# Calculated formation energy, density and minimum optical phonon frequency for a set of crystals that contain sulfur

Using rev-vdW-DF2 within VASP, we calculated the formation energy, density and minimum optical phonon frequency of 17 crystals that contain sulfur. The results are collected in the table.

| crystal | formation energy (eV/atom) | density (g/cm³) | min. optical phonon at Γ (cm⁻¹) |
|---|---|---|---|
| W2Te2SeS (P3m1) | -0.350 | 9.21 | 23.20 |
| Pb2SO (P-4m2) | -0.607 | 8.45 | -128.07 |
| Pb4TeSeS2 (Pmm2) | -0.488 | 7.89 | -54.55 |
| PdPtSe2S2 (P2_1) | -0.303 | 6.91 | 12.70 |
| ZrPtSe2S2 (Pm) | -0.910 | 6.46 | 77.35 |
| TiPtSe2S2 (Cm) | -0.825 | 6.38 | 92.04 |
| MoSeS (P3m1) | -0.616 | 6.07 | 152.44 |
| MoSeS (P-3m1) | -0.851 | 6.05 | 26.22 |
| PdSeS (Pca2_1) | -0.308 | 5.96 | 26.68 |
| Ge4TeSe2S (Pm) | -0.219 | 5.23 | 32.11 |
| SnS (P4/nmm) | -0.465 | 4.97 | 62.90 |
| Ge2SeS (Amm2) | -0.279 | 4.92 | -123.22 |
| ZrSeS (P-3m1) | -1.361 | 4.71 | 28.33 |
| CrMoS4 (P-6m2) | -0.923 | 4.51 | 35.86 |
| MgPbS2 (R3m) | -0.945 | 4.36 | 28.47 |
| GeS (R3m) | -0.364 | 4.25 | 113.36 |
| Zr2TiVS8 (P-3m1) | -1.421 | 3.69 | -142.30 |

The density and the minimum optical phonon frequency do not appear to be correlated in any systematic way for these crystals. The table reports phonon frequencies, with negative values standing for imaginary ones. Such frequencies indicate an instability of the structure in the form considered.